For 8 films that contain silicon, the electron affinity, surface energy, band gap and ionisation energy were calculated with PBE, using Quantum ESPRESSO, and are collected in the table that follows.

```
crystal         crystal structure    film  electron affinity (eV)  surface energy (J/m²)  band gap (eV)  ionisation energy (eV)
SiO2(0001)                 P3_221  14.7 Å                     4.6                    2.2          3.733                     8.4
Si2GeSnC2(010)                 Cm   7.0 Å                     4.5                    1.1          0.264                     4.7
SiC(11-20)                  P-6m2   6.2 Å                     4.4                    1.8          0.790                     5.1
SiGeO4(010)              P2_12_12   4.7 Å                     3.9                    0.4          3.742                     7.7
Si3Pb2C5(100)                  C2   3.7 Å                     3.7                    1.3          0.359                     4.0
MgSiO3(001)                  Pnma   9.7 Å                     3.3                    1.2          3.412                     6.7
Si2N2O(110)                Cmc2_1   9.4 Å                     3.1                    1.8          3.583                     6.7
Sc2TiSiO7(010)                 Cm  13.1 Å                     2.5                    1.2          3.743                     6.3
```

Of the crystals in the table, Sc2TiSiO7(010) has the largest band gap, at 3.743 eV, and Si2GeSnC2(010) the smallest, at 0.264 eV. A larger band gap is generally accompanied by a higher ionisation energy in this table. The tendency does not hold in every case. Compare Sc2TiSiO7(010) and SiO2(0001): the former has the larger band gap (3.743 eV against 3.733 eV), but its ionisation energy is lower (6.3 eV against 8.4 eV). Grouping the table, we obtain a mean band gap of 3.643 eV for the 5 crystals that contain oxygen and of 0.471 eV for all others.